### Computed values of bulk modulus, elastic constant C44 and elastic constant C11 for crystals that contain aluminium

The table below lists the bulk modulus, elastic constant C44 and elastic constant C11 of 12 crystals that contain aluminium, as I calculated them with PET-OMat-S in UPET 0.3.1.

| crystal | structure | bulk modulus (GPa) | C44 (GPa) | C11 (GPa) |
|---|---|---|---|---|
| Al3CuAs2Se2 | P-4m2 | 65 | 44.24 | 120.11 |
| Al6CoPtRh4 | P4/mmm | 184 | 102.85 | 270.40 |
| Mn2AlAgO4 | I-42m | 109 | 39.90 | 146.60 |
| TaAlRu2 | Heusler | 233 | 118.64 | 400.46 |
| Al2Ga2Ni7 | P-6m2 | 153 | 32.36 | 256.70 |
| Y2AlCo2As | P4mm | 68 | 44.19 | 119.25 |
| AlInSe3 | P6_3/mmc | 60 | 30.17 | 82.07 |
| Ti3Cr3Al2C4 | P3m1 | 166 | 112.25 | 315.47 |
| Al3CoPt4 | P3m1 | 170 | 55.87 | 213.36 |
| Al2Cu | antifluorite | 95 | 46.44 | 144.17 |
| Al7Co2Cu3Ru2 | P4mm | 149 | 96.77 | 208.27 |
| Al2CuIr | P6_3mc | 143 | 33.19 | 234.10 |

I find that a higher bulk modulus usually goes with a higher elastic constant C11 here. One deviation concerns Al3CoPt4 and Al2Ga2Ni7: with 170 GPa against 153 GPa, Al3CoPt4 has the higher bulk modulus, yet its elastic constant C11, 213.36 GPa, is lower than the 256.70 GPa of Al2Ga2Ni7. Of the crystals listed, TaAlRu2 has the highest bulk modulus (233 GPa) and AlInSe3 the lowest bulk modulus (60 GPa).